We begin with a table of 9 crystals that contain magnesium and their maximum zone-centre phonon frequency without LO shift and electronic permittivity. The values come from calculations with r2SCAN, carried out in the unnamed code. The mean atomic mass in the table is not a result of the calculations. It follows directly from the formula. These results do not establish that each crystal can be made. A few of them exist only as entries on paper.

| crystal | mean atomic mass (u) | max. phonon at Γ, no LO shift (cm⁻¹) | electronic relative permittivity |
|---|---|---|---|
| MgSiAs2 (I-42d) | 50.6 | 392.4 | 8.692 |
| Mg2Cd2Te3Se (C2) | 91.9 | 273.7 | 5.854 |
| MgCd3Se2S2 (Cmm2) | 72.9 | 324.8 | 5.363 |
| MgSc2GeO6 (P2_1/c) | 28.3 | 713.0 | 4.225 |
| Mg2Zn2CdO5 (Imm2) | 37.2 | 609.4 | 3.936 |
| MgTiO3 (P4mm) | 24.0 | 829.0 | 3.817 |
| SrMgC4 (Cmmm) | 26.7 | 1969.5 | 3.427 |
| CaMgSi2O6 (C2/c) | 21.7 | 1069.3 | 2.854 |
| MgF2 (P4_2/mnm) | 20.8 | 517.6 | 1.952 |

Among the crystals in the table, SrMgC4 has the highest maximum zone-centre phonon frequency without LO shift (1969.5 cm⁻¹), and Mg2Cd2Te3Se has the lowest maximum zone-centre phonon frequency without LO shift (273.7 cm⁻¹). If we compare the maximum zone-centre phonon frequency without LO shift with the mean atomic mass, we see a general tendency for a higher maximum zone-centre phonon frequency without LO shift to come with a lower mean atomic mass. An exception is SrMgC4. Its maximum zone-centre phonon frequency without LO shift (1969.5 cm⁻¹) is higher than that of MgF2 (517.6 cm⁻¹), while its mean atomic mass (26.7 u) is higher than that of MgF2 (20.8 u).